### The distance to the site's neighbours and change in volume per atom of point defects in crystals that contain oxygen

This table covers 9 point defects in crystals that contain oxygen. The distance to the site's neighbours and change in volume per atom shown for each were computed with MACE-MPA-0, and the runs were done in MACE 0.3.16.

| crystal | crystal structure | defect | mean distance to neighbours (Å) | change in volume (%) |
|---|---|---|---|---|
| TiO2 | Pnma | Se-doped, cell of 24 atoms | 2.4648 | 8.5 |
| AlGaO3 | Cm | 16.7% Sn | 2.0982 | 2.5 |
| ScInO3 | R32 | Hg-doped, cell of 40 atoms | 2.4233 | 1.3 |
| MgZnO2 | P3m1 | Ga-doped, +3% biaxial strain in the (0001) plane, cell of 36 atoms | 1.9108 | 0.8 |
| HfTiO4 | Pmma | 6.25% N | 2.0292 | −0.2 |
| MgZn2O3 | Cm | Ni-doped, cell of 36 atoms | 1.9947 | −0.2 |
| MgGaInO4 | R3m | Li-doped, cell of 28 atoms | 2.0395 | −0.3 |
| Li2TaNbO6 | R-3 | Mo-doped, cell of 40 atoms | 1.9860 | −0.3 |
| LiTaO3 | R3c | Ru-doped, cell of 40 atoms | 1.9838 | −0.6 |

The change in volume per atom is largest for Se-doped TiO2, with 8.5 %, and smallest for Ru-doped LiTaO3, with −0.6 %. If you sort the crystals by distance to the site's neighbours, the change in volume per atom mostly increases along with it, though a few crystals break the pattern. Compare Li-doped MgGaInO4 and Ga-doped MgZnO2. The distance to the site's neighbours is larger for Li-doped MgGaInO4 (2.0395 Å against 1.9108 Å), but the change in volume per atom of Li-doped MgGaInO4 is smaller (−0.3 % against 0.8 %), contrary to the trend.